# Calculated net spin moments per atom of crystals that contain arsenic

Here we look at 12 crystals that contain arsenic. Their net spin moments per atom, as listed below, are results of calculations with r2SCAN, performed in VASP. Before these calculations were made, the structures were relaxed with PBE. The mean atomic mass given in the table is not a result of the calculations. It follows directly from the chemical formula.

| crystal | structure | net moment per atom (μB) | mean atomic mass (u) |
|---|---|---|---|
| MgVAsP | P-3m1 | 0.224 | 45 |
| CrAs | Pnma | 1.448 | 63 |
| GaFeSbAsO6 | R3 | 0.500 | 42 |
| MnNiAs2 | P-3m1 | 0.680 | 66 |
| BaCo2As2 | I4/mmm | 0.252 | 81 |
| BaFeAgAs2 | I-4m2 | 0.000 | 90 |
| CrAs | NiAs type | 1.476 | 63 |
| CrFeBAs | Pmn2_1 | 0.878 | 48 |
| EuFe2As2 | I4/mmm | 2.254 | 83 |
| MnNiAs | half-Heusler | 1.341 | 63 |
| Fe3Pt3SbAs2 | P-62m | 1.010 | 114 |
| EuNi2As2 | I4/mmm | 1.372 | 84 |

Knowing the mean atomic mass of a crystal in this table does not allow a reliable guess at its net spin moment per atom. Among these crystals, the net spin moment per atom is largest for EuFe2As2 and smallest for BaFeAgAs2, with values of 2.254 μB and 0.000 μB respectively.